### Formation energy, density and refractive index of crystals of four elements

The table lists the formation energy, density and refractive index of 11 crystals of four elements, calculated with PBEsol in Quantum ESPRESSO.

```
crystal       structure  formation energy (eV/atom)  density (g/cm³)  long-wavelength refractive index
BaAgTeF          P4/nmm                      −1.970            6.766                             2.580
NaAgAu2F8          I422                      −1.436            6.564                             1.916
LiTaCu2Se4        P-42m                      −0.642            5.472                             2.417
ScAl2In3N6         P31m                      −0.748            5.434                             2.531
Si3Ge2SnN8           C2                      −0.548            4.957                             2.329
YAl2GaN4          P-42m                      −1.128            4.499                             2.456
Al2GaBN4          I-42m                      −1.096            4.224                             2.289
Al2GaBN4             Pm                      −1.034            4.167                             2.252
Cs2NaLaBr6        Fm-3m                      −1.993            3.981                             1.760
K2Li2TeS           Imma                      −1.140            2.767                             2.050
Na3Li3Br2Cl4       C2/m                      −1.780            2.637                             1.708
```

The highest refractive index was found for BaAgTeF, at 2.580. The lowest refractive index belonged to Na3Li3Br2Cl4, at 1.708. A higher density generally went together with a higher refractive index. NaAgAu2F8 was an exception when compared with YAl2GaN4. Its density was higher, 6.564 g/cm³ against 4.499 g/cm³, and yet its refractive index was lower, 1.916 against 2.456. Of the entries, 3 contain sodium. Their mean refractive index was 1.795, compared with 2.363 for the others.